# Density and volume per atom across crystals of space group P4/mmm

For 16 crystals of space group P4/mmm, we calculated the density and volume per atom. The calculations used PBE and were carried out in VASP. The mean atomic mass needs no simulation. Each formula determines it.

```
crystal,density (g/cm³),volume per atom (Å³),mean atomic mass (u)
Ho3N,8.67,24.35,127.20
AgI2,5.78,34.63,120.56
CsNdBr4,2.78,59.45,99.46
ErInC,8.71,18.70,98.03
RbTaS2,5.22,26.28,82.63
Sr2TeO,4.46,29.70,79.71
SrAuN2,9.00,14.42,78.15
Be2Ir,9.23,12.61,70.08
CuGe,7.48,15.11,68.09
Ga2Cu,7.04,15.97,67.66
HfTi2S4,5.31,17.99,57.49
LiHfO2,8.83,10.22,54.36
InCu3O3,5.59,15.00,50.49
TaAl5B,4.77,16.26,46.67
MnRuN2,8.38,9.12,46.01
Ca,1.55,42.83,40.08
```

Look down the table, and a pattern appears. A higher density generally goes with a smaller volume per atom. Ho3N and InCu3O3 go against this tendency. Ho3N has the higher density, 8.67 g/cm³ against 5.59 g/cm³. Yet its volume per atom is larger, 24.35 Å³ against 15.00 Å³. Ho3N has more room per atom than InCu3O3, yet it is the denser of the two. The reason is the mass of its atoms. They weigh 127.20 u on average, against 50.49 u for InCu3O3. Density is mean atomic mass divided by volume per atom, so the heavier atoms more than make up for the extra room. The tendency also breaks down for AgI2 and TaAl5B. With 5.78 g/cm³, AgI2 has a higher density than TaAl5B, which has 4.77 g/cm³. Even so, the volume per atom of AgI2 is larger, at 34.63 Å³ versus 16.26 Å³. In AgI2, each atom has more room than in TaAl5B. Still, AgI2 is the denser crystal. Its atoms average 120.56 u, compared with 46.67 u for TaAl5B. The extra mass per atom outweighs the extra volume.